**Computed minimum direct gaps of crystals that contain sulfur**

This table collects calculated minimum direct gaps for 16 crystals that contain sulfur. The method throughout is PBE+D3, and the program is VASP 6.6.1. Before these calculations, the structures had been relaxed with another method, PBEsol. The mean atomic mass listed here follows from the formula alone and is not an output of the calculations.

```
crystal,minimum direct gap (eV),mean atomic mass (u)
Cd2HgSeS2 (P3m1),0.232,95
Cd5TeSe2S2 (I-4m2),0.530,91
Cd4Se3S (Cm),0.752,90
NaBiS2 (R-3m),1.638,74
Zn2CdHgS4 (Cm),0.943,72
CuAgS (Cmcm),0.351,68
Zn4Se3S (Cm),1.514,66
SnS2 (Fd-3m),1.263,61
Zn2SeS (R3m),1.554,60
Zn3CdS4 (Pm),1.832,55
Zn5CdS6 (P3m1),1.745,53
AlAgS2 (P3m1),1.988,50
ZnS (wurtzite),2.313,49
AlInS3 (R3c),1.803,48
Mg4Se3S (Cm),2.776,46
CdSO4 (Pmn2_1),3.623,35
```

As a rule, crystals with a larger minimum direct gap have a lower mean atomic mass, though the tendency is not strict. NaBiS2 and SnS2 show an exception. The minimum direct gap is larger for NaBiS2 (1.638 eV, against 1.263 eV for SnS2), yet the mean atomic mass of NaBiS2 is higher: 74 u against 61 u. The minimum direct gap ranges from 0.232 eV for Cd2HgSeS2 to 3.623 eV for CdSO4.